## Results for crystals that contain lithium: maximum atomic spin moment, formation energy and volume per atom

This table contains 15 crystals that contain lithium. Their maximum atomic spin moment, formation energy and volume per atom were not taken from experiment but calculated with PBE+U in VASP. The mean atomic mass listed in the table follows from the formula of each crystal rather than from the computed results.

| crystal | mean atomic mass (u) | max. spin moment of an atom (μB) | formation energy (eV/atom) | volume per atom (Å³) |
|---|---|---|---|---|
| LiEu2Ga7 (P-4m2) | 79.9 | 6.73 | −0.44 | 21.2 |
| LiCrTlF6 (P-3) | 41.9 | 2.88 | −2.67 | 13.8 |
| LiCdNi2F7 (Imma) | 33.6 | 1.83 | −2.50 | 12.2 |
| Li2MnAgO3 (P4_2/mnm) | 32.1 | 3.71 | −1.60 | 11.3 |
| Li2ZrMn3O8 (Cc) | 28.4 | 3.85 | −2.48 | 10.9 |
| Li3V2SbO6 (C2/m) | 28.4 | 2.63 | −2.20 | 10.3 |
| LiCrAsO4 (Pnma) | 28.3 | 3.73 | −2.01 | 11.6 |
| LiAlNi2O4 (P4/nmm) | 26.9 | 1.75 | −1.78 | 11.1 |
| LiV2CuO6 (C2/c) | 26.8 | 0.00 | −2.15 | 16.5 |
| K2LiCoF6 (I4/mmm) | 25.8 | 3.26 | −2.82 | 13.2 |
| Li5GdO4 (Pmmn) | 25.6 | 6.85 | −2.38 | 12.4 |
| LiV6O15 (Cm) | 25.1 | 0.98 | −2.33 | 12.8 |
| Li2ZnCoF7 (Imma) | 24.7 | 3.24 | −2.61 | 11.9 |
| NaLiVO3 (C2/m) | 21.5 | 0.99 | −2.32 | 10.3 |
| Li2FeC2O6 (P2_1/c) | 17.2 | 3.75 | −2.03 | 13.4 |

When the crystals are ordered by volume per atom, the values of the maximum atomic spin moment show no clear trend. Although the volume per atom is almost equal for LiCdNi2F7 and Li5GdO4, at 12.2 Å³ and 12.4 Å³, the maximum atomic spin moment differs markedly: 1.83 μB for LiCdNi2F7 against 6.85 μB for Li5GdO4.